Table of maximum shift of a host atom and defect formation energy for point defects in crystals that contain sulfur

The table below lists the maximum shift of a host atom and defect formation energy of 10 point defects in crystals that contain sulfur, calculated with PET-OMat-S+D3(BJ) in UPET 0.3.1.

```
crystal    crystal structure                                                defect  max. shift of a host atom (Å)  defect formation energy (eV)
Cd4TeSeS2                 Pm                   Cd-on-Te antisite, cell of 32 atoms                           0.76                         2.356
ZrSnSeS3                P3m1             S vacancy (site 2 of 3), cell of 23 atoms                           0.07                         3.805
ZnS                 wurtzite                     Zn interstitial, cell of 37 atoms                           0.16                         4.843
Ga2SeS                   R3m                    Ga-on-S antisite, cell of 28 atoms                           0.22                         3.123
Ga4TeSe2S               P3m1                    Se-on-S antisite, cell of 32 atoms                           0.04                         0.185
WSeS                   P-3m1                           W vacancy, cell of 23 atoms                           0.17                         5.040
Cd5Se2S3                 R3m            Se vacancy (site 2 of 2), cell of 29 atoms                           0.57                         2.575
Al2SeS                 P-6m2  Al vacancy (next to 1 Al and 3 Se), cell of 31 atoms                           1.24                         2.249
SeS2                      C2                     Li interstitial, cell of 25 atoms                           0.32                        -1.238
TiSnSeS3                P3m1     Ti-on-Sn antisite (next to 6 S), cell of 36 atoms                           0.13                        -2.084
```

In this table, the defect formation energy and the maximum shift of a host atom show no clear relation. The highest defect formation energy belongs to the W vacancy in WSeS, at 5.040 eV. The lowest belongs to the Ti-on-Sn antisite in TiSnSeS3, at -2.084 eV.

Keep in mind that these are neutral defects, and that their energies assume atoms are exchanged with the pure elements.